Crystals of two elements: mean nearest-neighbour distance, elastic constant C12 and shear modulus

For 9 crystals of two elements, the mean nearest-neighbour distance, elastic constant C12 and shear modulus were calculated with PBEsol in GPAW 26.7.0. The values are given below.

| crystal | mean nearest-neighbour distance (Å) | C12 (GPa) | shear modulus (GPa) |
|---|---|---|---|
| BN (wurtzite) | 1.5586 | 141.6 | 390.14 |
| SiC7 (P-43m) | 1.6263 | 161.1 | 340.49 |
| NbSi2 (P6_222) | 2.5729 | 79.5 | 148.07 |
| Cr3Sn (Pm-3n) | 2.4362 | 140.9 | 99.78 |
| SnO2 (fluorite) | 2.1971 | 52.2 | 62.04 |
| Ti3Ga (P6_3/mmc) | 2.7654 | 109.6 | 56.25 |
| Si3Sn (P3m1) | 2.4179 | 49.8 | 42.65 |
| GeSn (wurtzite) | 2.6401 | 35.4 | 32.19 |
| YIn (CsCl type) | 3.2031 | 60.5 | 23.56 |

Mean nearest-neighbour distance: maximum for YIn (3.2031 Å), minimum for BN (1.5586 Å). A tendency is seen for the shear modulus to be lower in crystals whose mean nearest-neighbour distance is larger. Against the tendency, the shear modulus of NbSi2 is higher than that of SnO2 (148.07 GPa against 62.04 GPa), although NbSi2 has the larger mean nearest-neighbour distance (2.5729 Å against 2.1971 Å).